Calculations with CHGNet 0.3.0+D3(BJ) in the chgnet package provided the surface energy and mean nearest-neighbour distance of the 6 films that contain indium listed here.

```
crystal	crystal structure	film	surface energy (J/m²)	mean nearest-neighbour distance (Å)
InP(11-20)	wurtzite	8.3 Å	0.39	2.51
YSc2InN4(100)	I-4m2	6.9 Å	0.92	2.22
ScInO3(100)	C2/m	5.8 Å	0.95	2.11
In2O3(0001)	R-3c	4.9 Å	1.06	2.05
AlGa4InN6(010)	Cm	4.9 Å	1.38	1.90
Sc2InN3(100)	C2/m	4.8 Å	1.70	2.17
```

The surface energy and the mean nearest-neighbour distance tend to run in opposite directions: a higher surface energy usually comes with a smaller mean nearest-neighbour distance. Sc2InN3(100) does not follow this tendency: its surface energy is higher than that of In2O3(0001) (1.70 J/m² compared with 1.06 J/m²), yet its mean nearest-neighbour distance is larger (2.17 Å compared with 2.05 Å). The highest surface energy belongs to Sc2InN3(100) (1.70 J/m²). The lowest belongs to InP(11-20) (0.39 J/m²).